# Calculated density and lattice parameter a for crystals of space group Pm-3n

The table below lists the density and lattice parameter a of 19 crystals of space group Pm-3n, calculated with PET-OMAD-S in UPET. Note on the columns: the mean atomic mass is obtained from the formula, not from the calculations.

| crystal | density (g/cm³) | mean atomic mass (u) | a (Å) |
|---|---|---|---|
| OsMo3 | 13.156 | 119.5 | 4.94 |
| Nb3Ga | 8.611 | 87.1 | 5.12 |
| Mo3Sn | 10.415 | 101.6 | 5.06 |
| MgTa3 | 13.251 | 141.8 | 5.22 |
| MgO | 2.292 | 20.2 | 5.60 |
| V3Ge | 7.200 | 56.4 | 4.70 |
| GaMo3 | 10.029 | 89.4 | 4.91 |
| Ta3Ge | 15.292 | 153.9 | 5.11 |
| PtW3 | 20.001 | 186.7 | 4.99 |
| Ti3Ir | 9.167 | 84.0 | 4.96 |
| MgNb3 | 7.087 | 75.8 | 5.22 |
| Nb3In | 8.962 | 98.4 | 5.26 |
| V3Ga | 7.024 | 55.6 | 4.72 |
| AlCu3 | 7.446 | 54.4 | 4.60 |
| Nb3Ge | 8.759 | 87.8 | 5.11 |
| Nb3As | 8.889 | 88.4 | 5.09 |
| Ta3Si | 14.562 | 142.7 | 5.07 |
| Zr3Sn | 7.583 | 98.1 | 5.56 |
| Ti3Sb | 6.446 | 66.3 | 5.15 |

The density is highest for PtW3 and lowest for MgO, at 20.001 g/cm³ and 2.292 g/cm³ respectively. The density and the mean atomic mass tend to rise together: where the density is higher, the mean atomic mass is usually higher too. An exception: Ti3Ir has a higher density than Zr3Sn (9.167 g/cm³ and 7.583 g/cm³), but the mean atomic mass of Ti3Ir, 84.0 u, is lower than that of Zr3Sn, 98.1 u. The volume per atom of Zr3Sn is 21.480 Å³, that of Ti3Ir is 15.207 Å³. This difference outweighs the heavier atoms of Zr3Sn, and so Zr3Sn is less dense than Ti3Ir.